# Crystals of space group I-4m2 that contain tellurium: shear modulus, band gap, Poisson's ratio and Debye temperature

This table holds 7 crystals of space group I-4m2 that contain tellurium. For each one it gives the shear modulus, band gap, Poisson's ratio and Debye temperature, as calculated with PBEsol in GPAW 26.7.0.

```
crystal     shear modulus (GPa)  band gap (eV)  Poisson's ratio  elastic Debye temperature (K)
Zn3Te2S                   26.48            1.0            0.302                            253
Cd2HgTe2Se                14.47            0.0            0.356                            157
Hg3Te2S                   13.57            0.0            0.368                            140
KLiZnTe2                  11.16            1.5            0.296                            175
MnTe                       9.10            1.0            0.399                            145
KLiCdTe2                   8.28            1.4            0.328                            144
KLiHgTe2                   8.04            0.6            0.336                            129
```

In the series KLiZnTe2 1.5 eV, KLiCdTe2 1.4 eV, KLiHgTe2 0.6 eV, one element moves down its group. The band gap falls at each step. The table shows a trend. When the band gap is larger, the Poisson's ratio is mostly lower. Cd2HgTe2Se and MnTe are a counterexample. With 1.0 eV against 0.0 eV, MnTe has the larger band gap. But its Poisson's ratio is higher: 0.399, against 0.356 for Cd2HgTe2Se.

Expect the PBEsol band gaps to be somewhat smaller than measured values, as is usual.